Calculations with PBE in VASP provided the maximum gap near the Fermi level and maximum atomic spin moment of the 11 point defects in crystals that contain aluminium collected in the following table.

| crystal | crystal structure | defect | max. gap near the Fermi level (eV) | max. spin moment of an atom (μB) |
|---|---|---|---|---|
| AlGa2As2P | I-4m2 | Ga vacancy, +2% biaxial strain in the (001) plane, cell of 29 atoms | 0.7 | 0.10 |
| Sc4AlInN6 | C2/m | Cd-doped, cell of 24 atoms | 1.1 | 0.14 |
| GaAlP2 | R3m | P vacancy (next to 3 Al and 1 Ga), cell of 27 atoms | 1.1 | 0.19 |
| Al4PN3 | Pm | Al vacancy (site 1 of 4), +1.5% biaxial strain in the (001) plane, cell of 31 atoms | 1.3 | 0.21 |
| AlBN2 | P3m1 | Pb-doped, cell of 36 atoms | 2.0 | 0.26 |
| AlB5N6 | P31m | N vacancy (site 1 of 3), cell of 35 atoms | 2.2 | 0.28 |
| ScAlN2 | P3m1 | 16.7% Cd | 2.4 | 0.19 |
| Al2Ga2GeO8 | Cm | Al vacancy (4-fold site), cell of 25 atoms | 2.5 | 0.50 |
| LaYAl2O6 | Imm2 | Hg-doped, cell of 40 atoms | 3.5 | 0.20 |
| Al2SiO5 | P-1 | Si vacancy (site 2 of 2), cell of 31 atoms | 4.3 | 0.73 |
| NaAlSi2O6 | C2/c | Al vacancy, cell of 39 atoms | 5.1 | 0.44 |

The maximum atomic spin moment ranges from 0.10 μB for the Ga vacancy in AlGa2As2P to 0.73 μB for the Si vacancy in Al2SiO5. The maximum atomic spin moment and the maximum gap near the Fermi level vary largely in the same direction: a larger maximum atomic spin moment usually coincides with a larger maximum gap near the Fermi level. A counterexample is provided by the N vacancy in AlB5N6 and Hg-doped LaYAl2O6. With a maximum atomic spin moment of 0.28 μB, the N vacancy in AlB5N6 exceeds the 0.20 μB of Hg-doped LaYAl2O6 in this respect, yet its maximum gap near the Fermi level is smaller: 2.2 eV, as opposed to 3.5 eV for Hg-doped LaYAl2O6. A comparison of averages gives a mean maximum atomic spin moment of 0.47 μB for the 4 crystals that contain oxygen, against 0.20 μB for all other entries.